Results for crystals that contain tellurium: elastic constant C12, Poisson's ratio and formation energy

Calculations with PBEsol, carried out in VASP, provided the elastic constant C12, Poisson's ratio and formation energy of the 18 crystals that contain tellurium given in the table.

```
crystal	structure	C12 (GPa)	Poisson's ratio	formation energy (eV/atom)
Al2TeS2	I4_1md	9	0.2099	-0.86
GePbTeSe	R3m	22	0.2397	-0.29
KLaTe2	R-3m	15	0.2589	-1.45
InSbTe2	R-3m	21	0.2635	-0.17
Ge4TeSe2S	P4/mmm	64	0.2724	-0.17
Zn4TeSe3	Pm-3m	49	0.3041	-0.31
Zn6TeS5	P3m1	55	0.3084	-0.70
CaAgTeF	P4/nmm	42	0.3086	-1.89
HfRuTe	half-Heusler	116	0.3201	-0.65
Zn3CdTeS3	P3m1	47	0.3247	-0.60
Mg3TeSe2	I-4m2	27	0.3591	-1.07
Cd5Te4Se	R3m	36	0.3599	-0.40
PbTe	WC type	30	0.3604	-0.25
Ag2HgSiTe4	I-42m	41	0.3624	-0.06
Zn2Hg2TeS3	P3m1	45	0.3655	-0.35
Hg5Te2Se3	R3m	37	0.3659	-0.16
Na2CdSnTe4	I-42m	27	0.3727	-0.50
CaMgTe2	P3m1	25	0.4276	-1.05
```

When the crystals are compared by elastic constant C12, no consistent trend in the Poisson's ratio is observed. A mean Poisson's ratio of 0.3646 is obtained for the 3 crystals that contain mercury, compared with 0.3127 for the rest.